Results for crystals of space group P-3m1 that contain oxygen: band gaps

Calculations with HSE06, performed in VASP 6.6.1, provide the band gaps of the 11 crystals of space group P-3m1 that contain oxygen tabulated below. The crystal structures had been relaxed with PBE beforehand. No calculation is involved in the mean atomic mass, which is fixed by the chemical formula.

| crystal | mean atomic mass (u) | band gap (eV) |
|---|---|---|
| Li2ScAlO4 | 18.7 | 5.000 |
| NaLiV2O4 | 24.5 | 1.348 |
| K3LiCr2O8 | 25.4 | 4.238 |
| Zn2NiO3 | 39.6 | 2.812 |
| BaSr2Ti3O9 | 40.0 | 3.217 |
| ScAlAg2O4 | 44.0 | 2.922 |
| GaInCu2O4 | 47.0 | 1.675 |
| CaNb2Sn3O9 | 48.4 | 3.045 |
| AlGaIn2O4 | 48.8 | 0.000 |
| Ba2SrHf3O9 | 69.4 | 5.096 |
| Gd2O3 | 72.5 | 5.471 |

For the crystals considered here, the mean atomic mass and the band gap vary largely independently of each other. The band gap ranges from 0.000 eV for AlGaIn2O4 to 5.471 eV for Gd2O3.